# Table of substitution energy and density of states near the Fermi level for magnesium-doped crystals

The table holds 9 magnesium-doped crystals with their substitution energy and density of states near the Fermi level, all calculated with r2SCAN using VASP.

| crystal | crystal structure | defect | substitution energy (eV) | DOS within 0.4 eV of the Fermi level (states/eV per atom) |
|---|---|---|---|---|
| Al | I4/mmm | Mg-doped, cell of 36 atoms | 0.151 | 0.35 |
| SnSb | rock salt | Mg-doped, cell of 32 atoms | -0.379 | 0.44 |
| Pt | fcc | Mg-doped, cell of 27 atoms | -2.758 | 1.29 |
| ScAl2 | cubic Laves | Mg-doped, cell of 24 atoms | 1.425 | 0.46 |
| GaIn2Sb3 | P3m1 | Mg-doped, cell of 24 atoms | -0.043 | 0.16 |
| Ta | bcc | Mg-doped, cell of 32 atoms | 1.191 | 1.21 |
| ZnCu | CsCl type | Mg-doped, cell of 32 atoms | 0.083 | 0.25 |
| AgInTe2 | R-3m | Mg-doped, cell of 28 atoms | -0.651 | 0.45 |
| ThInNi | P-62m | Mg-doped, cell of 27 atoms | 0.803 | 0.61 |

I find no clear relation between the density of states near the Fermi level and the substitution energy in this table. The density of states near the Fermi level of Mg-doped Pt, 1.29 states/eV per atom, is the highest density of states near the Fermi level here, while that of Mg-doped GaIn2Sb3, 0.16 states/eV per atom, is the lowest density of states near the Fermi level. The defects here are neutral. Their energies refer to exchanging atoms with the pure elements.